The table holds calculated lattice parameter a and formation energy. It covers 7 crystals of space group Pmm2 that contain sulfur. The calculations used r2SCAN+rVV10 in the unnamed plane-wave code.

| crystal | a (Å) | formation energy (eV/atom) |
|---|---|---|
| NbWSe3S | 3.357 | −0.8819 |
| Pb6Te3Se2S | 4.428 | −0.5684 |
| NbMoSe3S | 3.363 | −0.9445 |
| Nb2WMoSe6S2 | 3.360 | −0.9153 |
| ReMo3S8 | 3.165 | −0.9107 |
| HfTi2GeS8 | 3.459 | −1.2254 |
| TiTaMo2S8 | 3.243 | −1.1668 |

No consistent relation between the lattice parameter a and the formation energy appears in this set. Crystals that contain molybdenum: 4 entries, mean lattice parameter a 3.283 Å. All others: mean lattice parameter a 3.748 Å.